Below are the effective hole mass and volume per atom of 11 crystals of space group P3m1. All values were calculated with PBE using VASP.

| crystal | hole mass (mₑ) | volume per atom (Å³) |
|---|---|---|
| K2CuBr2Cl | 2.23 | 28.925 |
| Al2GaInN4 | 0.64 | 12.204 |
| Si3Sn2C5 | 0.51 | 12.787 |
| HfTiSi2C4 | 1.82 | 12.527 |
| Cs3SbAsCl9 | 1.22 | 34.262 |
| Cs3SbAsBr9 | 1.37 | 39.121 |
| MgCd3SeS3 | 0.40 | 26.270 |
| BeCd2Te2Se | 0.22 | 29.380 |
| LiYTeSe | 0.37 | 26.154 |
| Al3SbAs2 | 0.22 | 25.699 |
| Al2In4As3P3 | 0.12 | 25.921 |

The effective hole mass ranges from 0.12 mₑ for Al2In4As3P3 up to 2.23 mₑ for K2CuBr2Cl. Knowing the effective hole mass of a crystal in this table tells us little about its volume per atom. For the 3 crystals that contain aluminium, the effective hole mass comes to 0.33 mₑ on average, against 1.02 mₑ for the remaining ones.

Calculated with PBE, volumes are usually a little above measured values and densities a little below.